The data set covers 20 crystals that contain nickel. For each of them the longitudinal speed of sound, bulk modulus, density and Debye temperature were calculated in UPET with PET-OMat-S, and the results are listed in the table.

```
crystal      structure  longitudinal speed of sound (km/s)  bulk modulus (GPa)  density (g/cm³)  elastic Debye temperature (K)
Fe2NiPt5        I4/mmm                                 4.1              157.04             16.6                          322.1
Ta4NiPt           I422                                 4.6              221.48             16.2                          303.6
Fe2Ni2Pt5Si     P4/mmm                                 4.3              194.45             14.9                          274.6
CoNi3Pt2          C2/m                                 4.9              206.84             13.7                          374.3
Ni2CuIr           Pmmm                                 5.0              202.11             12.8                          380.1
NiReP             Pnma                                 5.6              253.34             12.6                          416.4
LuAlNiRe         F-43m                                 4.0              129.68             11.6                          249.7
YNiIr             Pma2                                 4.6              150.96             11.2                          305.4
VNiIr2Si4       P4/mmm                                 5.4              207.11              9.9                          358.3
Ni2CuSn           Ama2                                 4.8              147.56              9.3                          330.1
Co3Ni             C2/m                                 5.8              172.36              9.0                          489.6
CoNiCu2           P4mm                                 5.4              166.28              9.0                          413.1
Al4NiIrRu2        R-3m                                 6.3              195.17              8.8                          506.5
FeNi2             P2/m                                 5.7              166.05              8.7                          465.6
CoNi4Pt3Si8         Pm                                 5.5              171.17              8.6                          390.4
VNiCu             Imm2                                 5.9              179.28              8.1                          446.8
CoNi7SiGe7          Cm                                 5.2              139.92              7.8                          363.1
Al4Ni3Ru         Im-3m                                 6.6              171.35              6.4                          504.6
Ca2TiNiO6       P4/mmm                                 7.7              137.93              4.2                          669.2
Na4MnNiCl8        P2/m                                 4.1               27.28              2.6                          257.1
```

The longitudinal speed of sound is highest for Ca2TiNiO6, with 7.7 km/s, and lowest for LuAlNiRe, with 4.0 km/s. The longitudinal speeds of sound and Debye temperatures in the table broadly rise together, so that a crystal with a higher longitudinal speed of sound usually also has a higher Debye temperature. An example that runs the other way is VNiIr2Si4, whose longitudinal speed of sound of 5.4 km/s is higher than the 5.0 km/s of Ni2CuIr, while its Debye temperature, 358.3 K, is lower than the 380.1 K found for Ni2CuIr.